### Band gaps calculated for crystals that contain germanium

The following table contains calculated values of band gaps for 12 crystals that contain germanium. The calculations were carried out in GPAW with GLLB-SC. The crystal structures used here had been relaxed beforehand with a different method, r2SCAN. No calculation is needed for the mean atomic mass, since it follows from the formula of each crystal.

```
crystal          structure  band gap (eV)  mean atomic mass (u)
MgGeAsP         I2_12_12_1            2.3                    51
Ge2As2Te3S2             Cm            0.4                    82
SiGe                  Ama2            0.8                    50
SiGe           zinc blende            0.9                    50
Ge2Sn6Te2Se5S           Pm            1.3                    96
Si8GeSn3                C2            0.6                    54
Ge6SnPbTe8              Cm            0.9                   111
ZrGeO4                R-3m            8.5                    38
Mg2TiGeO6               R3            5.7                    27
Ge2N2O              Cmc2_1            4.8                    38
SiGe3O8               C2/m            4.5                    31
Si2GeSn3N8              Pm            2.7                    43
```

When the crystals are compared in pairs, the one with the higher mean atomic mass usually has the smaller band gap. Not all crystals follow the trend, as Ge2Sn6Te2Se5S and SiGe (Ama2) show. The mean atomic mass is higher for Ge2Sn6Te2Se5S (96 u versus 50 u), but the band gap of Ge2Sn6Te2Se5S, 1.3 eV, is larger than that of SiGe (Ama2), 0.8 eV. A second case of this kind is given by Ge6SnPbTe8 and Si8GeSn3. The mean atomic mass is 111 u for Ge6SnPbTe8 and 54 u for Si8GeSn3, so it is higher for Ge6SnPbTe8. The band gap, however, is 0.9 eV for Ge6SnPbTe8 and 0.6 eV for Si8GeSn3, which means that it is larger for Ge6SnPbTe8.